Table of density and longitudinal speed of sound for crystals of two elements

Table 1 lists the density and longitudinal speed of sound of 6 crystals of two elements. I calculated all values with vdW-DF in SIESTA.

| crystal | structure | density (g/cm³) | longitudinal speed of sound (km/s) |
|---|---|---|---|
| LiMg | P4/mmm | 1.25 | 6.03 |
| LiMg | CsCl type | 1.26 | 6.27 |
| Mg2Si | antifluorite | 1.92 | 7.69 |
| OsS2 | Pa-3 | 8.80 | 6.14 |
| Co3Mo | Cu3Au type | 9.49 | 6.60 |
| TaCo3 | Cu3Au type | 11.94 | 5.76 |

The density and the longitudinal speed of sound show no consistent relation across these crystals. I find the highest longitudinal speed of sound for Mg2Si (7.69 km/s) and the lowest longitudinal speed of sound for TaCo3 (5.76 km/s).